**Ionisation energy, band gap and electron affinity in films with (001) faces**

The table lists the ionisation energy, band gap and electron affinity of 8 films with (001) faces, all calculated with PBE in CP2K. Before these calculations, we relax the crystal structures with PBEsol.

| crystal | crystal structure | film | ionisation energy (eV) | band gap (eV) | electron affinity (eV) |
|---|---|---|---|---|---|
| SnO2(001) | Pa-3 | 10.2 Å | 7.553 | 0.6 | 7.0 |
| TiO2(001) | P2_1/c | 4.9 Å | 7.535 | 2.8 | 4.7 |
| ZrTiO4(001) | I4_1/a | 10.4 Å | 7.391 | 3.1 | 4.3 |
| Ti2GeO6(001) | C2 | 11.9 Å | 7.015 | 3.4 | 3.6 |
| AlGaO3(001) | C2/m | 5.6 Å | 6.820 | 2.1 | 4.7 |
| CsReN2F2(001) | C2/c | 12.2 Å | 5.109 | 1.7 | 3.4 |
| Ca2VN3(001) | C2/c | 11.5 Å | 4.507 | 1.6 | 2.9 |
| HfTiO4(001) | P2_1 | 10.1 Å | 4.438 | 2.7 | 1.8 |

The electron affinity is largest for SnO2(001) and smallest for HfTiO4(001): 7.0 eV against 1.8 eV. Where the electron affinity is larger, the ionisation energy tends to be higher too. The tendency fails for AlGaO3(001) against ZrTiO4(001): the electron affinity of AlGaO3(001) is larger (4.7 eV versus 4.3 eV), and still its ionisation energy is lower (6.820 eV versus 7.391 eV).